The table below covers 12 point defects in crystals that contain silicon. Its columns give the substitution energy and distance to the site's neighbours. None of these values was measured. They come from r2SCAN calculations in the unnamed plane-wave code.

```
crystal,crystal structure,defect,substitution energy (eV),mean distance to neighbours (Å)
Si9C,R3m,"B-doped, cell of 40 atoms",-0.9,2.000
SiTe2,–,"Sn-doped, sheet, cell of 24 atoms",-0.1,2.766
RuSi,P2_13,"Rh-doped, cell of 32 atoms",0.0,2.698
Ti4Si5Ge3,C2,"Al-doped, cell of 36 atoms",0.0,2.714
Ti2NbSi2,P4/mbm,"Zr-doped, cell of 30 atoms",0.0,2.696
BaSrSi4,P-3m1,"In-doped, cell of 24 atoms",0.2,2.568
Ba2SiTe4,P2_1/m,"La-doped, cell of 28 atoms",1.2,3.391
ZnCdSi2As4,I-4,"Ag-doped, cell of 40 atoms",1.3,2.541
WSi2,P6_222,"Sb-doped, cell of 27 atoms",3.5,2.720
SiB3,Imma,"Zn-doped, cell of 64 atoms",3.6,2.069
CoSi,P2_13,"In-doped, cell of 32 atoms",5.0,2.648
SiC,P6_3mc,"Cd-doped, cell of 48 atoms",5.9,2.163
```

In this table, the substitution energy and the distance to the site's neighbours show no clear relation. The highest substitution energy belongs to Cd-doped SiC (5.9 eV). The lowest substitution energy belongs to B-doped Si9C (-0.9 eV).